Computed band gap, elastic constant C33, volume per atom and density of crystals of three elements

This entry collects band gap, elastic constant C33, volume per atom and density of 10 crystals of three elements, each obtained with AM05 in VASP.

```
crystal   structure  band gap (eV)  C33 (GPa)  volume per atom (Å³)  density (g/cm³)
Mg2SeS        P-4m2            2.8      62.95                  24.5             2.70
Hg2SeS        P-4m2            0.0      63.67                  27.5             7.73
Cd2SeS        P-4m2            0.8      67.38                  26.7             5.21
Al3SbAs2      I-4m2            1.1      94.39                  25.0             3.90
Zn2SeS        P-4m2            1.6      95.93                  20.9             4.79
AlGa2As3      I-4m2            0.9     107.51                  22.9             4.73
ScH2F        P4/mmm            2.1     272.73                  15.2             1.80
B3PN2         I-4m2            1.1     568.29                   7.6             3.34
HfNbC2       P4/mmm            0.0     673.41                  11.5            10.67
HfTaC2       P4/mmm            0.0     710.69                  11.5            13.90
```

Among these crystals, the highest elastic constant C33 belongs to HfTaC2 and the lowest elastic constant C33 to Mg2SeS. As a rule, though not strictly, the elastic constant C33 falls as the volume per atom rises in this table.

Cd2SeS and Mg2SeS go against this tendency: Cd2SeS has the larger volume per atom (26.7 Å³ against 24.5 Å³), yet its elastic constant C33 is higher (67.38 GPa against 62.95 GPa). In Zn2SeS 95.93 GPa, Cd2SeS 67.38 GPa, Hg2SeS 63.67 GPa, one element moves down its group and the elastic constant C33 falls throughout. The 4 crystals that contain selenium have a mean elastic constant C33 of 72.48 GPa, the others one of 404.50 GPa.